## Computed distance to the site's neighbours and change in volume per atom for iodine-doped crystals

Below are 15 iodine-doped crystals, each with its distance to the site's neighbours and change in volume per atom as calculated with PBEsol in VASP 6.6.1.

```
crystal,crystal structure,defect,mean distance to neighbours (Å),change in volume (%)
ZnS,zinc blende,"I-doped, cell of 32 atoms",2.773,4.03
BaGa4Se7,Pc,"I-doped, cell of 24 atoms",2.813,3.82
CdHgTeS,R3m,"I-doped, cell of 28 atoms",3.120,3.79
Hg4Te3S,I-42m,"I-doped, cell of 32 atoms",3.092,3.51
MgZn5Te3S3,P3m1,"I-doped, cell of 36 atoms",2.856,3.37
Hg4SeS3,P-43m,"I-doped, cell of 32 atoms",3.037,3.20
BeCd2Te3,P3m1,"I-doped, cell of 24 atoms",3.289,3.16
SnPb2Se3,P-3m1,"I-doped, cell of 24 atoms",3.249,3.12
CsRbCl2,P4/mmm,"I-doped, cell of 32 atoms",3.557,2.62
MgCdTe2,P-4m2,"I-doped, cell of 32 atoms",3.030,2.07
Li2Mg3As2Se,P4/mmm,"I-doped, cell of 32 atoms",2.880,1.86
CdTe,zinc blende,"I-doped, cell of 32 atoms",3.045,1.68
Mg3Br4F2,I4/mmm,"I-doped, cell of 36 atoms",2.852,1.17
Ag2Te,P2_1/c,"I-doped, cell of 24 atoms",3.059,1.16
ZnSe,wurtzite,"I-doped, +2% biaxial strain in the (0001) plane, cell of 36 atoms",2.784,0.79
```

The distance to the site's neighbours ranges from 2.773 Å for I-doped ZnS to 3.557 Å for I-doped CsRbCl2. We find no clear link between the distance to the site's neighbours and the change in volume per atom in this set. The 3 crystals that contain zinc have a mean distance to the site's neighbours of 2.804 Å, the others a mean of 3.085 Å. A close match in distance to the site's neighbours (3.037 Å for I-doped Hg4SeS3, 3.045 Å for I-doped CdTe) comes with a clear difference in change in volume per atom (3.20 % for I-doped Hg4SeS3, 1.68 % for I-doped CdTe).